For 7 crystals of two elements I computed the density and volume per atom with PBEsol in GPAW 26.7.0, and the results are collected in the table below. Unlike the other columns, the mean atomic mass is simply worked out from the formula.

| crystal | structure | density (g/cm³) | mean atomic mass (u) | volume per atom (Å³) |
|---|---|---|---|---|
| Sc2C | P-3m1 | 3.222 | 34.0 | 17.51 |
| AlN | WC type | 3.829 | 20.5 | 8.89 |
| TeSe3 | P4/mmm | 6.306 | 91.1 | 24.00 |
| Hg2S | Pn-3m | 6.825 | 144.4 | 35.14 |
| VAs | NiAs type | 7.094 | 62.9 | 14.73 |
| Co2Ge | Pnma | 9.443 | 63.5 | 11.17 |
| TaAl | R-3m | 10.206 | 104.0 | 16.92 |

The volume per atom is largest for Hg2S, at 35.14 Å³, and smallest for AlN, at 8.89 Å³. Crystals with a larger volume per atom tend to have a higher mean atomic mass as well, though the trend is not strict. The trend breaks for Sc2C relative to Co2Ge, where a larger volume per atom (17.51 Å³ rather than 11.17 Å³) comes with a mean atomic mass that is lower, namely 34.0 u rather than 63.5 u.